Mean nearest-neighbour distance, formation energy and band gap of crystals that contain barium

Calculated with LDA in VASP, the mean nearest-neighbour distance, formation energy and band gap of 13 crystals that contain barium are summarized in the following table. Unlike the other columns, the mean atomic mass is obtained from the formula rather than from the calculations.

```
crystal,mean nearest-neighbour distance (Å),formation energy (eV/atom),band gap (eV),mean atomic mass (u)
BaCaTi2O6 (I-42m),2.0756,-3.5166,1.964,36.9
BaLaTi2O6 (Fm-3m),2.1191,-3.6144,0.000,46.8
BaCaRu2O6 (I-42m),2.0568,-2.1820,0.000,47.6
BaSrZr2O6 (R3m),2.1881,-3.6740,3.297,50.3
BaZr2SnO6 (Pmm2),2.1426,-3.2487,2.662,53.4
Ba4Zr3TaO12 (Im-3m),2.2183,-3.5966,0.000,59.8
BaTaNb2O6 (Cm),2.0579,-2.6808,0.000,60.0
Ba2GaSbS6 (Fm-3m),2.6074,-1.0659,0.000,65.9
Ba6Na2TaBiO12 (R-3),2.2399,-2.7372,2.269,66.0
Cs4BaNa7 (P-3m1),3.9036,0.0231,0.000,69.2
BaSrPt2As2 (P-3m1),2.7450,-1.0043,0.000,127.5
BaSn2Bi2 (P-3m1),3.1527,-0.3262,0.000,158.5
BaAu5 (P6/mmm),2.8595,-0.4492,0.000,187.0
```

Across the table, mean nearest-neighbour distance and mean atomic mass broadly rise together. For BaSrZr2O6 and BaTaNb2O6, the trend does not hold: the mean nearest-neighbour distance is 2.1881 Å for BaSrZr2O6 and 2.0579 Å for BaTaNb2O6, whereas the mean atomic mass is 50.3 u and 60.0 u, respectively, so the mean atomic mass of BaSrZr2O6 is lower.